Calculated mean nearest-neighbour distance, Young's modulus and Debye temperature of 7 crystals that contain strontium are given below. Method: PET-MAD-S 1.6. Program: UPET 0.3.1. Mean atomic mass: from the formula, not from the calculations.

```
crystal,mean nearest-neighbour distance (Å),Young's modulus (GPa),elastic Debye temperature (K),mean atomic mass (u)
CsSrCl3 (Cmcm),3.01,23,170.42,65.38
Ba2SrPt3Sb3 (R32),2.93,60,177.11,145.87
SrPt2 (cubic Laves),2.93,163,268.39,159.26
Sr2HfSe4 (I4/mmm),2.71,66,234.29,95.66
BaSrF4 (Pmn2_1),2.52,62,280.48,50.16
SrCd3F8 (Pm-3m),2.36,80,314.83,48.07
SrMoO3 (cubic perovskite),2.15,202,508.05,46.31
```

Of the crystals listed, SrMoO3 has the highest Young's modulus and CsSrCl3 the lowest. Crystals with a higher Young's modulus mostly have a higher Debye temperature as well. Compare SrPt2 and BaSrF4: Young's modulus 163 GPa against 62 GPa, Debye temperature 268.39 K against 280.48 K. Here the higher Young's modulus comes with a Debye temperature that is lower.